This file holds density of states near the Fermi level and surface energy for 15 films with (11-20) faces. The values come from r2SCAN calculations run in GPAW.

| crystal | crystal structure | film | DOS within 0.2 eV of the Fermi level (states/eV per atom) | surface energy (J/m²) |
|---|---|---|---|---|
| Ca2N(11-20) | R-3m | 3.6 Å | 0.3 | 0.7 |
| Al3CuAg(11-20) | P3m1 | 4.2 Å | 0.3 | 0.9 |
| CaSiGe(11-20) | R3m | 7.8 Å | 0.4 | 1.0 |
| AlCu(11-20) | WC type | 6.9 Å | 0.3 | 1.2 |
| HfSe(11-20) | WC type | 3.5 Å | 1.2 | 1.2 |
| Al4CuRu(11-20) | R-3m | 8.1 Å | 0.4 | 1.5 |
| NbSiC2(11-20) | R3m | 9.6 Å | 0.3 | 1.8 |
| MoP(11-20) | WC type | 4.8 Å | 0.4 | 2.3 |
| V2SiC(11-20) | R-3m | 7.2 Å | 0.8 | 2.4 |
| PtRu(11-20) | WC type | 6.8 Å | 1.4 | 2.4 |
| HfMoN2(11-20) | P-6m2 | 4.4 Å | 0.7 | 2.5 |
| HfBe2(11-20) | P6/mmm | 5.7 Å | 0.8 | 2.7 |
| NbAlN2(11-20) | R-3m | 5.8 Å | 0.3 | 2.9 |
| HfB2(11-20) | P6/mmm | 6.3 Å | 0.3 | 3.7 |
| TiNbC2(11-20) | R-3m | 4.6 Å | 0.5 | 3.7 |

In this table, the density of states near the Fermi level says little about the surface energy. The 3 crystals that contain copper have a mean surface energy of 1.2 J/m². The others have a mean of 2.3 J/m².